Bulk modulus and volume per atom of crystals of space group Fmm2

I ran SevenNet-0 calculations in SevenNet 0.13.0 for 13 crystals of space group Fmm2, and the table gives the resulting bulk modulus and volume per atom.

```
crystal,bulk modulus (GPa),volume per atom (Å³)
CuAg6Pd5Sn4,100.5,17.57
Mg6BiSbAs2,39.5,27.21
CdRh2GePb2,78.9,20.70
GaIn3As2P2,53.2,26.27
Zr5HfAgAu2,113.3,21.19
ZnAg2GeSe2S2,48.6,23.94
Ti3Co2Mo,162.5,14.47
Co5Ir3,239.7,12.23
Ga2In2AsN3,85.0,16.74
NiIr3Si2Ge2,185.6,14.29
CdRh2Ge3,132.6,17.00
Co5Cu3,149.8,11.37
Ga3InAs2P2,64.8,23.39
```

The bulk modulus and the volume per atom tended to move in opposite directions: where the bulk modulus was higher, the volume per atom was mostly smaller. Zr5HfAgAu2 and Ga2In2AsN3 did not fit this. The bulk modulus of Zr5HfAgAu2 was higher (113.3 GPa against 85.0 GPa), but its volume per atom was larger, 21.19 Å³ against 16.74 Å³.